## Crystals of space group Pm: shear modulus, formation energy, Poisson's ratio and maximum zone-centre phonon frequency without LO shift

This table gives calculated values of the shear modulus, formation energy, Poisson's ratio and maximum zone-centre phonon frequency without LO shift for 13 crystals of space group Pm. The calculations used PET-MAD-S 1.6 as implemented in UPET 0.3.1.

| crystal | shear modulus (GPa) | formation energy (eV/atom) | Poisson's ratio | max. phonon at Γ, no LO shift (cm⁻¹) |
|---|---|---|---|---|
| Cu3Ag2PdSn2 | 28.4 | -0.014 | 0.378 | 186 |
| NbAl3Cu3Mo | 65.4 | -0.044 | 0.298 | 373 |
| Ga2In2SeS3 | 21.1 | -0.669 | 0.198 | 365 |
| Hf3Pt4Si | 38.9 | -1.010 | 0.390 | 355 |
| Mg3Zn5Te8 | 18.4 | -0.768 | 0.307 | 286 |
| Hf2TaCN2 | 143.8 | -1.491 | 0.247 | 644 |
| Ga3In3Sb5P | 25.5 | -0.239 | 0.274 | 300 |
| ZrHf2TiSi4 | 91.2 | -0.861 | 0.226 | 418 |
| ZrTi3Si4 | 92.8 | -0.826 | 0.220 | 437 |
| Hf2V2Si3Ge | 89.4 | -0.527 | 0.254 | 475 |
| HfTi3Si2Ge2 | 81.1 | -0.704 | 0.243 | 436 |
| In8Sb3P5 | 25.3 | -0.269 | 0.299 | 317 |
| In3Ag3BiSb | 11.3 | 0.036 | 0.397 | 165 |

- Of the crystals in the table, Hf2TaCN2 has the highest shear modulus at 143.8 GPa, and In3Ag3BiSb has the lowest, at 11.3 GPa.
- As a rule, the crystals with the higher maximum zone-centre phonon frequency without LO shift are also those whose shear modulus is higher.
- The trend does not hold everywhere. Compared with Cu3Ag2PdSn2, Ga2In2SeS3 has a higher maximum zone-centre phonon frequency without LO shift (365 cm⁻¹ against 186 cm⁻¹), but its shear modulus is lower (21.1 GPa against 28.4 GPa).